For 15 crystals of three elements, the table lists the density of states near the Fermi level and mean nearest-neighbour distance as computed with rSCAN. I ran all calculations in VASP 6.6.1.

| crystal | structure | DOS within 0.2 eV of the Fermi level (states/eV per atom) | mean nearest-neighbour distance (Å) |
|---|---|---|---|
| Ta6AlSb | Pm-3 | 1.10 | 2.67 |
| Ti2TaN3 | R32 | 0.74 | 2.16 |
| PdIrGe | P4/nmm | 0.62 | 2.42 |
| HfVN2 | P-6m2 | 0.44 | 2.14 |
| Al3AgSn | Cm | 0.36 | 2.80 |
| Al5Ni2Cu | Pm | 0.34 | 2.47 |
| Li2GaPt | F-43m | 0.32 | 2.61 |
| Li2GaAu | F-43m | 0.28 | 2.67 |
| Al5CuRu2 | Pmm2 | 0.26 | 2.57 |
| LiGaAg2 | Heusler | 0.26 | 2.73 |
| LiAl2Pd | Heusler | 0.21 | 2.62 |
| LaAgO3 | cubic perovskite | 0.17 | 2.20 |
| NaPbO2 | P4/mmm | 0.16 | 2.27 |
| HfTiC2 | R-3m | 0.13 | 2.23 |
| SiGe5Sn4 | R3m | 0.08 | 2.58 |

At the upper end of the density of states near the Fermi level values lies Ta6AlSb with 1.10 states/eV per atom. At the lower end lies SiGe5Sn4 with 0.08 states/eV per atom. I find no clear relation between the mean nearest-neighbour distance and the density of states near the Fermi level in this set.